**Computed volume per atom, band gap and density for crystals that contain bismuth**

The table below collects the volume per atom, band gap and density for 16 crystals that contain bismuth, computed with PBE in ABINIT. As for the mean atomic mass, that's read straight off the formula rather than computed.

| crystal | structure | volume per atom (Å³) | mean atomic mass (u) | band gap (eV) | density (g/cm³) |
|---|---|---|---|---|---|
| PbBi | P4/mmm | 32.31 | 208.09 | 0.00 | 10.694 |
| GaTlBi2 | P4/mmm | 29.69 | 173.02 | 0.00 | 9.678 |
| NaHf2BiO6 | P4mm | 14.32 | 68.49 | 2.75 | 7.943 |
| LiBi | P4/mmm | 24.14 | 107.96 | 0.00 | 7.426 |
| BiSbO4 | Cmmm | 14.80 | 65.79 | 0.85 | 7.383 |
| NaBi2 | cubic Laves | 35.11 | 146.98 | 0.00 | 6.952 |
| AlGaBi2 | P-4m2 | 33.52 | 128.67 | 0.00 | 6.375 |
| NaSn2BiO6 | P4mm | 14.94 | 56.54 | 1.39 | 6.285 |
| NaBiSeS | R3m | 26.07 | 85.75 | 1.28 | 5.462 |
| NaTi2BiO6 | P4mm | 13.32 | 42.37 | 2.46 | 5.284 |
| Li3Bi | Fm-3m | 19.01 | 57.45 | 0.37 | 5.019 |
| K2BiSbO6 | R3 | 17.07 | 50.49 | 1.48 | 4.912 |
| CsLi6BiO6 | R-3m | 11.59 | 34.25 | 1.41 | 4.909 |
| Rb3Bi | Fm-3m | 47.82 | 116.35 | 0.00 | 4.040 |
| K2Be2BiAs | P-6m2 | 26.69 | 63.35 | 0.18 | 3.942 |
| Mg3BiH3 | Pm-3m | 21.74 | 40.70 | 0.99 | 3.109 |

Most of the time, the crystal with the higher density is also the one with the higher mean atomic mass. One exception is NaSn2BiO6 against Rb3Bi: NaSn2BiO6 has the higher density (6.285 g/cm³ against 4.040 g/cm³), yet its mean atomic mass is lower, 56.54 u against 116.35 u. Because density is mean atomic mass over volume per atom, heavier atoms can be offset by more space. That is what happens for Rb3Bi: its volume per atom is 47.82 Å³, against 14.94 Å³ for NaSn2BiO6, so it is the less dense of the two. Similar density doesn't mean similar mean atomic mass, as AlGaBi2 (6.375 g/cm³) and NaSn2BiO6 (6.285 g/cm³) show with a mean atomic mass of 128.67 u and 56.54 u respectively. Of all the crystals here, PbBi gives the highest density, 10.694 g/cm³, and Mg3BiH3 the lowest density, 3.109 g/cm³. Band gaps from PBE usually come out smaller than measured ones. Calculations like these do not tell us whether every one of these crystals can actually be made, and some exist only on paper.